## On the density, formation energy and band gap of crystals of four elements

The table below lists the density, formation energy and band gap of 10 crystals of four elements. All values were calculated with PBE in VASP 6.6.1.

```
crystal              density (g/cm³)  formation energy (eV/atom)  band gap (eV)
InNiPdSn (P3m1)                  8.0                       −0.02          0.000
Nb5MoB3C3 (P3m1)                 7.5                       −0.46          0.000
Li2HfWS6 (R3)                    4.8                       −0.91          0.719
Na2GePbS4 (C2/m)                 4.2                       −0.58          0.000
Cs4HI2F (Cmmm)                   3.8                       −1.46          2.918
AlInSi2O7 (C2/m)                 4.2                       −2.54          2.707
Ba2Hf3PbO9 (P4/mmm)              8.8                       −3.11          3.381
La2Ga4FeNi (Amm2)                6.9                       −0.53          0.000
RbNa2BO3 (Pmmn)                  3.2                       −1.97          2.930
ZrTeH2O6 (R-3)                   5.6                       −1.46          2.501
```

The formation energy and the band gap broadly run in opposite directions. The tendency does not hold for Cs4HI2F and AlInSi2O7. Although the formation energy is higher for Cs4HI2F, at −1.46 eV/atom compared with −2.54 eV/atom, its band gap of 2.918 eV is larger than the 2.707 eV of AlInSi2O7. Band gaps calculated with PBE are usually smaller than measured ones. The volumes from PBE usually exceed the measured values slightly. This makes the calculated densities slightly too low.